### Density, elastic constant C11 and lattice parameter a for a set of crystals with the cubic Laves structure

The table below lists the density, elastic constant C11 and lattice parameter a of 9 crystals with the cubic Laves structure. I calculated all values with PBEsol in the unnamed plane-wave code.

```
crystal  density (g/cm³)  C11 (GPa)   a (Å)
TaCo2             13.540     427.59  6.6432
ScNi2              6.824     228.98  6.8115
HfCo2             12.687     306.54  6.7702
HfZn2             10.860     210.34  7.2322
ZrCo2              8.824     315.83  6.8026
LaMg2              3.806      61.39  8.6825
ThNi2             12.374     199.41  7.2121
ThRu2             13.299     202.15  7.5695
LaAl2              4.892     145.89  8.0609
```

I see a tendency for lattice parameter a and elastic constant C11 to move in opposite directions, with some exceptions. Compare HfZn2 with ThNi2: with lattice parameter a values of 7.2322 Å and 7.2121 Å, the lattice parameter a of HfZn2 is larger. Its elastic constant C11, however, is higher, at 210.34 GPa against 199.41 GPa. A mean elastic constant C11 of 349.99 GPa holds for the 3 crystals that contain cobalt, and one of 174.69 GPa for all others.